## Crystals that contain carbon: elastic constant C12 and mean nearest-neighbour distance

This table gives calculated elastic constant C12 and mean nearest-neighbour distance for 14 crystals that contain carbon. The calculations used PET-MAD-S 1.6+D3(BJ) and were run in UPET.

```
crystal    structure  C12 (GPa)  mean nearest-neighbour distance (Å)
Ca4CBr4       I4/mmm         22                                 2.78
Ca4CI4        I4/mmm         26                                 2.93
GePbC2         P-4m2         31                                 2.08
SiPbCS           R3m         39                                 2.03
Al2CS            R3m         57                                 2.03
Al2CS           P3m1         61                                 2.03
GePbC2          P3m1         68                                 2.05
SiSnC2           R3m         94                                 1.95
HfSiC2        P6_3mc         99                                 1.94
Si6SnC7          R3m        104                                 1.89
Si4SnC5          R3m        108                                 1.90
TiSi4C5          R3m        109                                 1.89
GeC      zinc blende        115                                 1.97
Si3C3N8         R-3m        175                                 1.62
```

Of all entries, Si3C3N8 has the highest elastic constant C12 (175 GPa) and Ca4CBr4 the lowest elastic constant C12 (22 GPa). Where the mean nearest-neighbour distance is larger, the elastic constant C12 is usually lower. Compare GeC and Si6SnC7. The mean nearest-neighbour distance is 1.97 Å for GeC and 1.89 Å for Si6SnC7, so GeC has the larger mean nearest-neighbour distance. Still, its elastic constant C12 of 115 GPa is higher than the 104 GPa of Si6SnC7.